## Table of Young's modulus and elastic constant C13 for crystals of three elements

In GPAW 26.7.0, we ran PBE calculations on 17 crystals of three elements. The table holds the resulting Young's modulus and elastic constant C13.

```
crystal   structure  Young's modulus (GPa)  C13 (GPa)
HfSi5N8        R-3m                  448.1      115.3
Ge4TeSe3        R3m                   52.8       21.5
Li3PSe4       I-42m                   26.9       24.4
ZrNbC2       P4/mmm                  464.6      106.5
TaNbC          P3m1                  325.4      129.5
BeGeAs2       I-42d                  124.2       43.4
AlIn4P5         I-4                   87.5       48.1
Al3SbAs2       P3m1                   88.2       30.1
GaInS2       P4/mmm                   64.1       40.0
LiInTe2       I-42d                   28.2       20.7
ScTaO4        I-4m2                  152.1      116.4
Mg3Se2S       I-4m2                   46.2       42.1
BeSnAs2         R3m                   94.0       28.0
AlBAs2        P-4m2                  149.4       56.4
NaCuBr2      P4/mmm                   32.7       23.2
LiCuCl2        P3m1                   25.6       25.7
InAlSb2         R3m                   61.0       22.9
```

The Young's modulus and the elastic constant C13 tend to move together in this table, although not every pair of crystals follows the pattern. Not every pair fits. Take Ge4TeSe3 (Young's modulus 52.8 GPa, elastic constant C13 21.5 GPa) and LiCuCl2 (Young's modulus 25.6 GPa, elastic constant C13 25.7 GPa): Ge4TeSe3 has the higher Young's modulus, yet its elastic constant C13 is lower. Likewise, BeSnAs2 has a higher Young's modulus than Mg3Se2S (94.0 GPa and 46.2 GPa), although the elastic constant C13 of BeSnAs2, 28.0 GPa, is lower than the 42.1 GPa found for Mg3Se2S.